# Films that contain niobium and their work function and density of states near the Fermi level

We consider 9 films that contain niobium. Their work function and density of states near the Fermi level were calculated with VASP 6.6.1 at the r2SCAN level and are listed below.

```
crystal         crystal structure    film  work function (eV)  DOS within 0.2 eV of the Fermi level (states/eV per atom)
TiNbO4(100)                  Cmmm  13.2 Å               4.764                                                      0.433
HfTa2NbC4(010)               C2/m   6.3 Å               3.908                                                      0.413
HfNbC2(11-20)               P-6m2   9.6 Å               3.676                                                      0.604
NbN(10-10)              NiAs type   5.1 Å               3.623                                                      0.716
NbVCO(11-20)                  R3m   4.6 Å               3.575                                                      0.470
Nb4CN(010)                 P2_1/m   7.8 Å               3.410                                                      0.721
Nb2CrCN2(010)                Imm2   6.5 Å               3.405                                                      0.400
TaNb2CN2(110)                I4mm   4.4 Å               3.247                                                      0.471
YNbN2(11-20)             P6_3/mmc   7.9 Å               3.151                                                      0.387
```

The highest density of states near the Fermi level is found for Nb4CN(010) and the lowest for YNbN2(11-20). No clear connection between the work function and the density of states near the Fermi level can be seen among these crystals. With work function values of 3.410 eV and 3.405 eV, Nb4CN(010) and Nb2CrCN2(010) are close in this respect. Their densities of states near the Fermi level, 0.721 states/eV per atom and 0.400 states/eV per atom, are not.